The following table gives calculated volume per atom and formation energy for 14 crystals of space group P4_2/mnm that contain oxygen. The calculations used MACE-MPA-0 as implemented in MACE 0.3.16.

| crystal | volume per atom (Å³) | formation energy (eV/atom) |
|---|---|---|
| Ti2Sn3O10 | 11.8 | -2.343 |
| K3PtO2 | 22.9 | -1.089 |
| HgBi2O6 | 15.0 | -0.821 |
| HfO2 | 12.7 | -3.713 |
| MgTa2O6 | 11.8 | -3.047 |
| CaBi2O6 | 14.9 | -1.488 |
| TcO2 | 10.8 | -1.557 |
| TiO2 | 10.7 | -3.180 |
| SiO2 | 8.1 | -2.776 |
| ZnBi2O6 | 13.5 | -1.097 |
| ZnO | 13.0 | -1.542 |
| K2Zn6O7 | 13.8 | -1.528 |
| Na3PtO2 | 16.7 | -1.108 |
| ZrO2 | 13.3 | -3.482 |

K3PtO2 shows the largest volume per atom in the table (22.9 Å³), while SiO2 shows the smallest volume per atom (8.1 Å³). On the whole, the formation energy increases with the volume per atom, though the trend admits exceptions.

ZrO2 has a larger volume per atom than TcO2 (13.3 Å³ against 10.8 Å³), yet its formation energy is lower, at -3.482 eV/atom against -1.557 eV/atom. The volume per atom follows no steady trend down the group in the series TiO2 10.7 Å³, ZrO2 13.3 Å³, HfO2 12.7 Å³. TcO2 and TiO2 have nearly the same volume per atom (10.8 Å³ and 10.7 Å³) but clearly different values of the formation energy, at -1.557 eV/atom and -3.180 eV/atom.